Values of mean nearest-neighbour distance and density for crystals that contain europium

We calculated the mean nearest-neighbour distance and density of 10 crystals that contain europium with SevenNet-0, using SevenNet, and collected the results in this table. The mean atomic mass column comes straight from the chemical formula, not from the calculations.

```
crystal           structure  mean nearest-neighbour distance (Å)  mean atomic mass (u)  density (g/cm³)
EuAl2           cubic Laves                                3.022                 68.64             5.18
EuScMn4P4              P2/m                                2.369                 54.06             5.61
Eu2TeSe                R-3m                                3.152                127.62             6.56
EuTiO3     cubic perovskite                                2.131                 49.56             6.75
EuZn2Ge2             I4/mmm                                2.710                 85.60             7.01
EuPbTe2                R-3m                                3.285                153.59             7.15
Eu3InO                Pm-3m                                2.736                117.34             7.55
Eu2O3                 P-3m1                                2.357                 70.38             7.78
EuNi2Ge2             I4/mmm                                2.545                 82.92             8.01
EuRu2Ge2             I4/mmm                                2.633                 99.87             8.76
```

The mean atomic mass and the mean nearest-neighbour distance mostly move together, so a higher mean atomic mass usually means a larger mean nearest-neighbour distance. Compare EuRu2Ge2 with EuAl2. Although the mean atomic mass of EuRu2Ge2 is higher (99.87 u against 68.64 u), its mean nearest-neighbour distance is smaller, at 2.633 Å against 3.022 Å. Among these, EuPbTe2 has the largest mean nearest-neighbour distance (3.285 Å) and EuTiO3 has the smallest mean nearest-neighbour distance (2.131 Å).